**Worked example: density of states near the Fermi level and Fermi velocity of crystals that contain ruthenium**

The density of states near the Fermi level and Fermi velocity of 7 crystals that contain ruthenium were calculated with PBEsol in SIESTA 5.4.2, and the results are collected in the following table. The calculations were done on structures relaxed beforehand with a separate method, PBE. Unlike the other columns, the mean atomic mass needs no calculation of this kind, since it follows from the formula.

| crystal | structure | DOS within 0.2 eV of the Fermi level (states/eV per atom) | mean Fermi velocity (×10⁵ m/s) | mean atomic mass (u) |
|---|---|---|---|---|
| RuMo | R-3m | 1.1 | 5.29 | 98.51 |
| RuMo | WC type | 0.9 | 4.82 | 98.51 |
| CoRu2Mo | P-6m2 | 1.1 | 3.51 | 89.26 |
| Ni2RuSi | Heusler | 1.2 | 1.69 | 61.64 |
| Ni2RuGe | Heusler | 1.4 | 1.67 | 72.77 |
| GaNi2Ru | Heusler | 1.5 | 1.56 | 72.04 |
| Ni2RuSn | Heusler | 1.4 | 1.52 | 84.29 |

The density of states near the Fermi level and the Fermi velocity tend to move in opposite directions: where the density of states near the Fermi level is higher, the Fermi velocity is usually lower. A case that runs against it is RuMo (R-3m), whose density of states near the Fermi level of 1.1 states/eV per atom exceeds the 0.9 states/eV per atom of RuMo (WC type), while its Fermi velocity of 5.29 ×10⁵ m/s is higher than the value for RuMo (WC type), 4.82 ×10⁵ m/s. Averaging the Fermi velocity over the 3 crystals that contain molybdenum gives 4.54 ×10⁵ m/s, compared with 1.61 ×10⁵ m/s for the rest. The Fermi velocity ranges from 1.52 ×10⁵ m/s for Ni2RuSn up to 5.29 ×10⁵ m/s for RuMo (R-3m).